Using the unnamed code with r2SCAN, we calculated the minimum direct gaps of 16 crystals that contain phosphorus. The table summarizes the values. All calculations used structures that had been relaxed beforehand with PBE. No calculation was needed for the mean atomic mass, since it follows from the formula.

```
crystal     structure  mean atomic mass (u)  minimum direct gap (eV)
In5As2P3           Cm                    82                     0.43
In5AsP4          Imm2                    77                     0.62
Zn3P2        P4_2/nmc                    52                     0.67
GaIn4P5           R3m                    68                     0.74
Ga5InAs3P3       P31m                    65                     0.79
Ga5InAsP5        P3m1                    58                     1.18
InPO3             R32                    39                     1.33
Ga5AsP4           R3m                    55                     1.59
AlGa3B2P6          Cm                    37                     1.74
GaAlP2             Cm                    40                     1.94
Ba2GaPO6         Pmm2                    47                     1.96
Al2AsP            R3m                    40                     2.59
TaBi2PO8           Cm                    63                     3.55
Lu2TaPO8           Cm                    57                     3.80
Li2TaPO6          R-3                    32                     4.33
GaPO4          P3_121                    27                     5.18
```

The largest minimum direct gap in the table belongs to GaPO4 (5.18 eV), and the smallest belongs to In5As2P3 (0.43 eV). In most cases, a higher mean atomic mass goes together with a smaller minimum direct gap. Compare TaBi2PO8 and InPO3: the mean atomic mass is higher for TaBi2PO8 (63 u as opposed to 39 u), yet the minimum direct gap of TaBi2PO8 is larger, at 3.55 eV against 1.33 eV.